We calculate lattice parameter a and density for 10 crystals of the Cu3Au type that contain indium with PET-MAD-S 1.6, running UPET 0.3.1, and list the results below. The mean atomic mass is not a calculated result. It follows directly from the formula.

| crystal | a (Å) | mean atomic mass (u) | density (g/cm³) |
|---|---|---|---|
| InAu3 | 4.203 | 176.43 | 15.8 |
| LaIn3 | 4.738 | 120.84 | 7.5 |
| InPd3 | 4.000 | 108.52 | 11.3 |
| YIn3 | 4.613 | 108.34 | 7.3 |
| SrIn3 | 4.812 | 108.02 | 6.4 |
| In3Cu | 4.407 | 102.00 | 7.9 |
| ScIn3 | 4.486 | 97.35 | 7.2 |
| AlIn3 | 4.550 | 92.86 | 6.5 |
| InCu3 | 3.811 | 76.36 | 9.2 |
| Sc3In | 4.529 | 62.42 | 4.5 |

SrIn3 has the largest lattice parameter a in the table, at 4.812 Å, and InCu3 the smallest, at 3.811 Å. We see a general tendency for a larger lattice parameter a to go with a lower density. Not every pair follows the pattern. For LaIn3 and Sc3In, the lattice parameters a are 4.738 Å and 4.529 Å, so LaIn3 has the larger lattice parameter a, yet the densities are 7.5 g/cm³ and 4.5 g/cm³, and the density of LaIn3 is the higher one. We follow one element down its group while the rest stays fixed: ScIn3 4.486 Å, YIn3 4.613 Å, LaIn3 4.738 Å. The lattice parameter a grows at every step.